Calculated density and maximum atomic spin moment of crystals of three elements

The following table gives calculated values for 10 crystals of three elements: the density and maximum atomic spin moment, obtained with PBE in VASP. Unlike the other columns, the mean atomic mass comes from the formula alone and was not calculated. With PBE, the calculated volumes are usually slightly too large, so the densities come out slightly too low.

```
crystal   structure  mean atomic mass (u)  density (g/cm³)  max. spin moment of an atom (μB)
VCrS4        P222_1                  38.5            2.544                             2.272
V3CrO8         C2/m                  27.7            4.635                             2.495
MgCr2O4        Cmcm                  27.5            4.783                             2.685
Nd2SO2        P-3m1                  70.5            6.365                             2.816
Gd3AlC        Pm-3m                 102.1            7.044                             6.821
CdCoO2         Pmmm                  50.8            7.079                             2.503
Nd2Ir2O7      Fd-3m                  71.4            9.238                             2.811
LuFe2B2      I4/mmm                  61.7            9.245                             1.520
AlCo2W      Heusler                  82.2           10.782                             0.948
FeWB           Fmmm                  83.5           12.536                             1.945
```

The highest density belongs to FeWB, at 12.536 g/cm³. The lowest density belongs to VCrS4, at 2.544 g/cm³. On the whole, the density and the mean atomic mass rise together: where the density is higher, the mean atomic mass is mostly higher too. An exception can be seen in LuFe2B2 and Gd3AlC. With a density of 9.245 g/cm³ against 7.044 g/cm³, LuFe2B2 has the higher density, and still its mean atomic mass is lower: 61.7 u against 102.1 u for Gd3AlC. With a volume per atom of 24.1 Å³, the atoms of Gd3AlC are spread more widely than those of LuFe2B2 at 11.1 Å³. This is why Gd3AlC is the less dense of the two even though its atoms are heavier. MgCr2O4 and VCrS4 also go against the tendency. The density of MgCr2O4 is higher, 4.783 g/cm³ compared with 2.544 g/cm³, but its mean atomic mass is lower, with 27.5 u against 38.5 u for VCrS4. Density is mean atomic mass over volume per atom. The mean atomic mass of VCrS4 is higher than that of MgCr2O4, but its volume per atom of 25.1 Å³, against 9.5 Å³, is large enough to make VCrS4 the less dense crystal. Compare Gd3AlC and CdCoO2. With a density of 7.044 g/cm³ and 7.079 g/cm³, they are almost alike in this respect, yet the mean atomic mass is 102.1 u for Gd3AlC and 50.8 u for CdCoO2.